Here we compare 7 crystals that contain phosphorus by their formation energy, band gap and effective electron mass. All values come from calculations with PBEsol in the unnamed plane-wave code.

| crystal | structure | formation energy (eV/atom) | band gap (eV) | electron mass (mₑ) |
|---|---|---|---|---|
| B4PN3 | P-43m | −0.6343 | 1.5 | 0.35 |
| Mg2Si2As3P | C2 | −0.3202 | 1.1 | 0.34 |
| Al7As5P2 | R3m | −0.4723 | 1.3 | 0.31 |
| Zn3SiGe2P6 | C2 | −0.2176 | 0.3 | 0.18 |
| YGaP2 | P3m1 | −0.5634 | 0.7 | 0.11 |
| Na4Mg4Sb3P | Cm | −0.3461 | 0.4 | 0.10 |
| AlGa4As3P2 | I-4m2 | −0.3692 | 1.2 | 0.08 |

The band gap ranges from 0.3 eV for Zn3SiGe2P6 to 1.5 eV for B4PN3. When we move to crystals whose formation energy is higher, the band gap mostly becomes smaller. Compare AlGa4As3P2 with YGaP2: the formation energy is −0.3692 eV/atom for AlGa4As3P2 and −0.5634 eV/atom for YGaP2, while the band gap is 1.2 eV and 0.7 eV. So the crystal with the higher formation energy here has the larger band gap. Splitting the table, we find a mean band gap of 1.2 eV for the 3 crystals that contain arsenic and of 0.7 eV for all others.